# Formation energy, mean nearest-neighbour distance and density computed for crystals of space group P-31m

For 14 crystals of space group P-31m, the formation energy, mean nearest-neighbour distance and density were calculated with PBE in VASP and are given in the table.

```
crystal,formation energy (eV/atom),mean nearest-neighbour distance (Å),density (g/cm³)
Na2VF6,-2.86,1.98,2.92
BaLiGaF6,-2.85,2.05,3.85
AlInCu2O4,-1.56,1.92,5.69
MnAs2O6,-1.28,1.91,5.10
HfTa5N6,-1.00,2.25,14.56
PdAs2O6,-0.89,1.91,5.92
Ta5MoN6,-0.86,2.23,13.92
Ta5CrN6,-0.84,2.20,13.68
Ta6CN2,-0.82,2.17,15.23
Ta5WN6,-0.82,2.23,15.03
Nb2C,-0.51,2.20,7.68
Mo2C,-0.17,2.11,8.99
Cr2C,-0.12,1.95,6.52
W2C,-0.05,2.11,16.60
```

A tendency is seen for the density to be higher in crystals whose formation energy is higher. An exception is Cr2C: its formation energy is higher than that of HfTa5N6 (−0.12 eV/atom against −1.00 eV/atom), yet its density is lower (6.52 g/cm³ against 14.56 g/cm³). For Ta5CrN6 −0.84 eV/atom, Ta5MoN6 −0.86 eV/atom, Ta5WN6 −0.82 eV/atom, differing only in one element taken down a group, no consistent direction of the formation energy is found. A mean formation energy of −0.33 eV/atom is found for the 5 crystals that contain carbon, compared with −1.44 eV/atom for the rest.